## Overview of the calculated band gap and formation energy of crystals that contain oxygen

The table collects the calculated band gap and formation energy of 16 crystals that contain oxygen, obtained with r2SCAN as implemented in GPAW 26.7.0. The mean atomic mass listed in the table is obtained from the formula alone, not from the calculations.

```
crystal      structure  band gap (eV)  mean atomic mass (u)  formation energy (eV/atom)
B2O3            P3_121            7.4                    14                      −2.536
P2O5              Fdd2            6.6                    20                      −2.019
Al2O3             Cmcm            5.6                    20                      −2.977
Al3WMo2O12        C2/m            0.0                    36                      −2.625
ScInO3             R3c            3.5                    42                      −2.811
ZnAg2SiO4           Pc            1.0                    47                      −1.563
ScTaO4            C2/c            4.2                    48                      −3.429
Sc2TeO2         I4/mmm            0.4                    50                      −3.020
La4HfTi3O14       R-3m            3.4                    50                      −3.633
Sr2PdO3           Immm            0.5                    55                      −2.257
ZrHfO4            C2/m            4.7                    56                      −3.742
CsSrNbWO6        F-43m            0.0                    59                      −2.573
Sr2HfPbO6        Fm-3m            3.3                    66                      −2.727
HfTa3O8           C2/m            0.0                    71                      −2.981
ScTaPb2O6       P4/mmm            2.4                    74                      −2.542
HfSnPb2O6         C2/m            2.8                    81                      −2.177
```

No clear relation between formation energy and mean atomic mass is apparent in this table. Whether all of these crystals can be made is not shown by calculations of this kind, and several exist only on paper.